We computed the densities of states near the Fermi level of 6 crystals of space group C2/m at the OFR2 level in VASP 6.6.1, and the table gathers the values. Before the calculations reported here, each structure was relaxed with r2SCAN. The mean atomic mass is not produced by the calculations but is fixed by the formula.

\begin{tabular}{lrr}
\hline
crystal & DOS within 0.2 eV of the Fermi level (states/eV per atom) & mean atomic mass (u) \\
\hline
Hf2Ta3 & 1.20 & 180 \\
MoAs2 & 0.36 & 82 \\
Zr2CoSi2 & 0.71 & 60 \\
MoP2 & 0.25 & 53 \\
Cr2Mo2C3 & 0.69 & 47 \\
CrP2 & 0.24 & 38 \\
\hline
\end{tabular}

At the top end of the density of states near the Fermi level values sits Hf2Ta3 with 1.20 states/eV per atom. At the bottom end is CrP2 with 0.24 states/eV per atom. Crystals with a higher mean atomic mass tend to have a higher density of states near the Fermi level as well, though not necessarily without exceptions. The trend does not hold for MoAs2 and Zr2CoSi2. Although the mean atomic mass of MoAs2 is higher (82 u versus 60 u), its density of states near the Fermi level (0.36 states/eV per atom) is lower than that of Zr2CoSi2 (0.71 states/eV per atom).